### Transverse speed of sound, reflectance at 589 nm and extinction coefficient at 589 nm for a set of crystals that contain cadmium

The table below gives transverse speed of sound, reflectance at 589 nm and extinction coefficient at 589 nm for 6 crystals that contain cadmium, calculated with r2SCAN using VASP.

| crystal | transverse speed of sound (km/s) | reflectance at 589 nm (%) | extinction coefficient at 589 nm |
|---|---|---|---|
| CdCN2 (R-3m) | 2.2 | 13.3 | 0.0 |
| CdTe (P3_121) | 1.7 | 33.6 | 0.3 |
| CdHgS2 (P4/mmm) | 1.9 | 30.2 | 0.3 |
| CdO (rock salt) | 2.5 | 19.8 | 0.4 |
| CdSiAs2 (I-42d) | 2.6 | 40.6 | 0.4 |
| CdGeP2 (I-42d) | 2.9 | 40.2 | 0.5 |

- The transverse speed of sound ranges from 1.7 km/s for CdTe to 2.9 km/s for CdGeP2.
- As a rule, the transverse speed of sound is higher where the extinction coefficient at 589 nm is higher. This is a tendency, not a strict law.
- CdTe and CdCN2 are an example where the tendency fails: the extinction coefficient at 589 nm of CdTe is higher (0.3 against 0.0), and still its transverse speed of sound, 1.7 km/s, is lower than the 2.2 km/s found for CdCN2.